## Crystals that contain manganese: calculated density, bulk modulus and transverse speed of sound

Each of the 11 crystals that contain manganese in the table was calculated with MEAM in LAMMPS 22 Jul 2025, and the columns give the resulting density, bulk modulus and transverse speed of sound.

| crystal | structure | density (g/cm³) | bulk modulus (GPa) | transverse speed of sound (km/s) |
|---|---|---|---|---|
| MnFeCo2 | P2/m | 8.335 | 191.99 | 2.65 |
| Mn3Fe13 | P4/mmm | 7.819 | 165.39 | 3.24 |
| Mn2FeCo3Ni6 | Pmm2 | 8.535 | 189.00 | 3.02 |
| MnFeCo2 | Imm2 | 8.276 | 192.05 | 2.52 |
| MnFeNi2 | P4mm | 8.191 | 166.07 | 2.70 |
| MnFe2Co2Ni7 | Pmmm | 8.549 | 188.02 | 3.16 |
| Mn3Fe5 | Im-3m | 7.721 | 159.90 | 3.18 |
| Mn2FeNi5 | Pmmm | 8.328 | 171.58 | 2.87 |
| MnCo | CsCl type | 8.305 | 176.80 | 1.98 |
| Mn2CoNi | Pmmm | 8.181 | 172.76 | 2.75 |
| MnCoNi6 | Amm2 | 8.704 | 186.35 | 3.08 |

The bulk modulus generally follows the density: a higher density mostly comes with a higher bulk modulus. Against this tendency, MnCoNi6 combines a higher density than MnFeCo2 (Imm2) (8.704 g/cm³ against 8.276 g/cm³) with a bulk modulus that is lower (186.35 GPa against 192.05 GPa). A further exception is MnFe2Co2Ni7, which has a higher density than MnFeCo2 (P2/m) (8.549 g/cm³ against 8.335 g/cm³) but a lower bulk modulus (188.02 GPa against 191.99 GPa).